# Crystals that contain tin compared by shortest interatomic distance and volume per atom

What follows is a table of shortest interatomic distance and volume per atom for 8 crystals that contain tin, all of it calculated with r2SCAN+rVV10 in the unnamed plane-wave code.

| crystal | shortest distance (Å) | volume per atom (Å³) |
|---|---|---|
| SnO (Cmce) | 2.136 | 17.7 |
| SnO (litharge) | 2.216 | 17.1 |
| SnO (P4/nmm) | 2.216 | 17.1 |
| SnS2 (CdI2 type) | 2.571 | 23.1 |
| SnS (GeS type) | 2.636 | 24.6 |
| SnSe2 (CdI2 type) | 2.713 | 26.3 |
| SnSe (GeS type) | 2.757 | 27.2 |
| SnSe2 (2H-MoS2 type) | 2.779 | 25.0 |

The shortest interatomic distance and the volume per atom largely move in step: the larger the one, the larger the other, as a rule. The tendency does not hold for SnO (litharge) compared with SnO (Cmce). Although the shortest interatomic distance of SnO (litharge) is larger (2.216 Å against 2.136 Å), its volume per atom, 17.1 Å³, is smaller than the 17.7 Å³ of SnO (Cmce).